Values of electronic permittivity, static permittivity and formation energy are given for 9 crystals of space group Pm. They were obtained from PBEsol calculations run in the unnamed plane-wave code.

| crystal | electronic relative permittivity | static relative permittivity | formation energy (eV/atom) |
|---|---|---|---|
| Al3Ga2InP6 | 9.501 | 12 | -0.448 |
| Al7GaP8 | 8.651 | 11 | -0.552 |
| Si7SnC8 | 7.566 | 11 | -0.083 |
| Ga7BN8 | 5.870 | 11 | -0.596 |
| Zr2Si3GeN8 | 5.863 | 13 | -1.022 |
| ZrHfSi3GeN8 | 5.831 | 12 | -0.949 |
| Si2SnN4 | 5.253 | 11 | -0.577 |
| LaScBr4Cl2 | 4.251 | 10 | -2.049 |
| Ca4BrClF6 | 2.621 | 7 | -3.505 |

Of the crystals listed, Si7SnC8 has the highest formation energy (-0.083 eV/atom) and Ca4BrClF6 the lowest (-3.505 eV/atom). Crystals with a higher electronic permittivity tend to have a higher formation energy. The trend does not hold for Zr2Si3GeN8 relative to Si2SnN4: electronic permittivity 5.863 against 5.253, formation energy -1.022 eV/atom against -0.577 eV/atom. The crystal with the higher electronic permittivity thus has the lower formation energy. Whether each of these crystals can actually be made is not determined by such calculations, and some are known only on paper.